### Computed band gap and formation energy, crystals that contain lithium

Below are the band gap and formation energy for 14 crystals that contain lithium. All values are my own calculations, done with vdW-DF-cx in SIESTA 5.4.2.

| crystal | structure | band gap (eV) | formation energy (eV/atom) |
|---|---|---|---|
| Li3La | Fm-3m | 0.00 | 0.234 |
| CaLi2 | cubic Laves | 0.00 | −0.034 |
| LiTaCu2Te4 | P-42m | 0.92 | −0.241 |
| CaLi4ZnSn2 | R-3m | 0.00 | −0.379 |
| CaLi4CdSn2 | R-3m | 0.00 | −0.424 |
| CaLi4HgSn2 | R-3m | 0.00 | −0.478 |
| Li2BiSbO6 | R3 | 1.23 | −1.454 |
| Li4AgBr5 | I4/mmm | 1.88 | −1.692 |
| Li4AgCl5 | I4/mmm | 2.20 | −1.870 |
| LiNbAlBiO6 | Pm | 2.64 | −2.533 |
| Li2TiO3 | C2/c | 2.47 | −2.944 |
| Li4ZrTiO6 | C2 | 2.93 | −2.976 |
| Li2ZrO3 | C2/c | 3.78 | −3.019 |
| LiAlF4 | P-43m | 6.97 | −3.295 |

I get the highest formation energy for Li3La, at 0.234 eV/atom, and the lowest formation energy for LiAlF4, at −3.295 eV/atom. Sorting by formation energy roughly reverses the order by band gap, since higher formation energies tend to come with smaller band gaps.

An exception is LiTaCu2Te4: its formation energy is higher than that of CaLi4HgSn2 (−0.241 eV/atom against −0.478 eV/atom), yet its band gap is larger (0.92 eV against 0.00 eV). Down one group, with everything else fixed, the formation energy goes down step by step: CaLi4ZnSn2 −0.379 eV/atom, CaLi4CdSn2 −0.424 eV/atom, CaLi4HgSn2 −0.478 eV/atom.